Below are 8 crystals that contain magnesium with their formation energy, mean nearest-neighbour distance and band gap. The values come from HSE06 calculations in the unnamed code.

```
crystal      structure  formation energy (eV/atom)  mean nearest-neighbour distance (Å)  band gap (eV)
MgAs2O6           C2/m                      -1.503                                1.710           4.62
MgMoO4          I4_1/a                      -2.213                                1.836           3.91
MgZrTiO5        Cmc2_1                      -3.248                                1.939           5.07
Mg2HfTiO6           R3                      -3.170                                1.967           5.62
Mg2GeSnS6           R3                      -0.765                                2.443           2.08
MgSiSbAs           P-4                      -0.242                                2.511           1.52
MgGaInSe4          R3m                      -0.787                                2.521           0.49
Mg2Zn2HgSe5      I-4m2                      -0.965                                2.529           1.86
```

On the whole, the band gap is smaller where the formation energy is higher. The tendency does not hold for MgAs2O6 and MgMoO4. Although MgAs2O6 has the higher formation energy of the two (-1.503 eV/atom, -2.213 eV/atom), its band gap of 4.62 eV is larger than the 3.91 eV of MgMoO4. Mg2HfTiO6 has the largest band gap in the table (5.62 eV) and MgGaInSe4 the smallest (0.49 eV). Splitting the table, the 4 crystals that contain oxygen average 4.80 eV in band gap, while the others average 1.49 eV.